**Calculated band gap and formation energy for crystals of space group Cm that contain oxygen**

This page collects the calculated band gap and formation energy of 11 crystals of space group Cm that contain oxygen, obtained with PBE in GPAW.

| crystal | band gap (eV) | formation energy (eV/atom) |
|---|---|---|
| NbVMoO6 | 0.00 | -2.20 |
| CdSn2O3 | 0.91 | -1.17 |
| Mg2Zn3CdO6 | 1.11 | -1.73 |
| ZnSn2O3 | 1.15 | -1.21 |
| TiSiN2O | 2.06 | -1.64 |
| Sc2TaNbO8 | 3.09 | -3.02 |
| La2LuY3O9 | 3.65 | -3.44 |
| Sc2TiSiO7 | 4.00 | -3.19 |
| Sc2SiGeO7 | 4.37 | -2.80 |
| Sc2ZrSiO7 | 4.40 | -3.24 |
| Sc2HfSiO7 | 4.45 | -3.24 |

On the whole, the band gap is smaller where the formation energy is higher. Not all crystals follow this. ZnSn2O3 has a higher formation energy than NbVMoO6 (-1.21 eV/atom against -2.20 eV/atom) but a larger band gap (1.15 eV against 0.00 eV). The formation energy ranges from -3.44 eV/atom for La2LuY3O9 to -1.17 eV/atom for CdSn2O3. Of the crystals, 5 contain scandium. Their mean formation energy is -3.10 eV/atom, against -1.90 eV/atom for the others. Band gaps from PBE are usually smaller than measured ones.